Values of substitution energy and change in volume per atom for 7 point defects in crystals that contain nitrogen. They were calculated in VASP 6.6.1 with PBE.

```
crystal     crystal structure                                                            defect  substitution energy (eV)  change in volume (%)
ScN                    I4/mmm  O-doped, −3% biaxial strain in the (001) plane, cell of 32 atoms                      -3.2                  -0.1
GaInN2                   P3m1                                         O-doped, cell of 36 atoms                      -2.4                   0.5
Si2GeSn3N8                 Pm                                        Nb-doped, cell of 28 atoms                      -1.9                   0.3
NaLiN2O6                  R-3                                        Ca-doped, cell of 40 atoms                      -1.0                   4.9
Ti2AlN               P6_3/mmc                                        In-doped, cell of 32 atoms                       0.5                   1.2
YBe2BrN2                P-6m2                                        Te-doped, cell of 24 atoms                       0.9                   1.0
Si3Ge3N8                 P31c                                        Al-doped, cell of 28 atoms                       1.4                   1.8
```

The highest substitution energy is that of Al-doped Si3Ge3N8, at 1.4 eV. The lowest substitution energy is that of O-doped ScN, at -3.2 eV. A higher substitution energy mostly goes with a larger change in volume per atom in this table. Te-doped YBe2BrN2 goes against this: its substitution energy is higher than that of Ca-doped NaLiN2O6 (0.9 eV against -1.0 eV), yet its change in volume per atom is smaller (1.0 % against 4.9 %).